Volume per atom and formation energy in crystals that contain indium

This table reports calculated volume per atom and formation energy for 17 crystals that contain indium. The calculations used PBE+D3(BJ) in GPAW 26.7.0. Unlike the other quantities, the mean atomic mass is obtained from the formula rather than from the calculations.

| crystal | structure | mean atomic mass (u) | volume per atom (Å³) | formation energy (eV/atom) |
|---|---|---|---|---|
| GaIn2Sb2As | P3m1 | 103 | 30.6 | −0.098 |
| Ga3InSe4 | P3m1 | 80 | 25.6 | −0.532 |
| NbInS4 | P-6m2 | 56 | 20.0 | −0.611 |
| In2Te3 | R-3m | 122 | 29.7 | −0.251 |
| GaInBAs3 | P6_3mc | 70 | 18.6 | 0.240 |
| In6TeSe2S3 | Cm | 89 | 28.5 | −0.498 |
| ScIn2BiP2 | P-6m2 | 91 | 29.3 | 0.111 |
| LiInS2 | P3m1 | 46 | 22.2 | −0.960 |
| In3Sb3Te8Se | Cm | 121 | 30.1 | −0.206 |
| In3Sb2As | Imm2 | 110 | 32.4 | −0.085 |
| In2SeS2 | P-3m1 | 75 | 26.9 | −0.363 |
| In2PBr | Pmn2_1 | 85 | 29.2 | −0.333 |
| AlGa2In5Te3Se5 | Pm | 95 | 29.6 | −0.401 |
| GaInSe2 | Pm | 86 | 26.9 | −0.515 |
| In3As2P | I-4m2 | 88 | 27.4 | −0.187 |
| InCuBi2Se5 | P3m1 | 110 | 24.5 | −0.333 |
| ZnIn2Ag2S5 | P3m1 | 67 | 24.3 | −0.347 |

The volume per atom ranges from 18.6 Å³ for GaInBAs3 to 32.4 Å³ for In3Sb2As. For the majority of entries, a higher mean atomic mass is accompanied by a larger volume per atom. Comparing InCuBi2Se5 with In2PBr gives a counterexample. The mean atomic mass of InCuBi2Se5 (110 u) exceeds that of In2PBr (85 u), while the volume per atom of InCuBi2Se5 (24.5 Å³) is smaller than that of In2PBr (29.2 Å³). For the 3 crystals that contain antimony, the volume per atom averages 31.0 Å³. The other crystals average 25.9 Å³.